# Results for crystals of space group R-3m: densities

For 9 crystals of space group R-3m we compute the densities with PBE in VASP. The table gives the values. Unlike the other columns, the mean atomic mass results from the formula alone.

```
crystal	mean atomic mass (u)	density (g/cm³)
Na3F2	21.4	2.1
Mg2Cl3	31.0	2.3
Ca2S3	35.3	2.4
Cr2GeN2	40.9	6.3
MgSnO2	43.8	5.7
Ga2InO	67.6	5.2
Y2ScAs3	74.6	4.2
MnSb	88.3	6.8
Ta6Mo	168.8	15.7
```

- Sorting by mean atomic mass, we find that the density mostly rises along with it.
- A comparison of Y2ScAs3 and Cr2GeN2 runs against this tendency. Y2ScAs3 has the higher mean atomic mass of the two (74.6 u against 40.9 u), while its density (4.2 g/cm³) is lower than that of Cr2GeN2 (6.3 g/cm³).
- Although Y2ScAs3 has the heavier atoms, its density is lower than that of Cr2GeN2. Each atom in Y2ScAs3 occupies 29.4 Å³, compared with 10.8 Å³ in Cr2GeN2, and this larger volume outweighs the extra mass.
- Among the crystals, Ta6Mo reaches the highest density with 15.7 g/cm³, while Na3F2 shows the lowest density with 2.1 g/cm³.